Calculated ionisation energy, mean nearest-neighbour distance, surface energy and minimum direct gap for films that contain cadmium

For 8 films that contain cadmium, the ionisation energy, mean nearest-neighbour distance, surface energy and minimum direct gap were calculated with PBEsol. The calculations were done in VASP. The table shows the results.

| crystal | crystal structure | film | ionisation energy (eV) | mean nearest-neighbour distance (Å) | surface energy (J/m²) | minimum direct gap (eV) |
|---|---|---|---|---|---|---|
| SrCd2As2(10-11) | P-3m1 | 6.8 Å | 3.91 | 2.7398 | 0.44 | 0.70 |
| Al2CdSnSb4(010) | Cm | 11.2 Å | 4.73 | 2.6924 | 0.51 | 0.41 |
| CdHg2Te3(010) | Imm2 | 6.9 Å | 5.11 | 2.7738 | 0.20 | 1.02 |
| Cd2As2O7(110) | C2/m | 5.5 Å | 7.50 | 1.8002 | 0.58 | 2.21 |
| ZnCd2Hg2S5(100) | Imm2 | 6.1 Å | 5.65 | 2.4313 | 0.39 | 1.22 |
| Cd2SeS(010) | Pmc2_1 | 14.6 Å | 5.69 | 2.5432 | 0.32 | 1.05 |
| MgCd3Se2S2(010) | Cm | 4.2 Å | 6.04 | 2.4530 | 0.35 | 2.29 |
| Cd2SnTeSe2(11-20) | P-3m1 | 4.2 Å | 5.35 | 2.6503 | 0.25 | 1.39 |

When the minimum direct gap is larger, the ionisation energy is usually higher too. Comparing Cd2SnTeSe2(11-20) and Cd2SeS(010) shows an exception. The minimum direct gap is larger for Cd2SnTeSe2(11-20) (1.39 eV) than for Cd2SeS(010) (1.05 eV). The ionisation energy, however, is lower for Cd2SnTeSe2(11-20) (5.35 eV) than for Cd2SeS(010) (5.69 eV). The ionisation energy ranges from 3.91 eV for SrCd2As2(10-11) to 7.50 eV for Cd2As2O7(110).